Crystals of space group P4/nmm that contain bismuth and their maximum zone-centre phonon frequency without LO shift, formation energy and band gap

The table below lists 6 crystals of space group P4/nmm that contain bismuth with their maximum zone-centre phonon frequency without LO shift, formation energy and band gap. All values were calculated with PBE in VASP.

```
crystal   max. phonon at Γ, no LO shift (cm⁻¹)  formation energy (eV/atom)  band gap (eV)
InBi                                       115                      -0.003           0.00
LaPdBiSb                                   156                      -0.849           0.00
BaCdBiF                                    199                      -1.722           0.19
LaMgBiSb                                   227                      -0.705           0.00
CuBiSeO                                    399                      -0.660           0.28
LiBeBi                                     450                      -0.038           0.36
```

Crystals with a higher maximum zone-centre phonon frequency without LO shift tend to have a larger band gap as well, though not in every case. An example that breaks the pattern: LaMgBiSb (maximum zone-centre phonon frequency without LO shift 227 cm⁻¹, band gap 0.00 eV) and BaCdBiF (maximum zone-centre phonon frequency without LO shift 199 cm⁻¹, band gap 0.19 eV). Although the maximum zone-centre phonon frequency without LO shift of LaMgBiSb is higher, its band gap is smaller.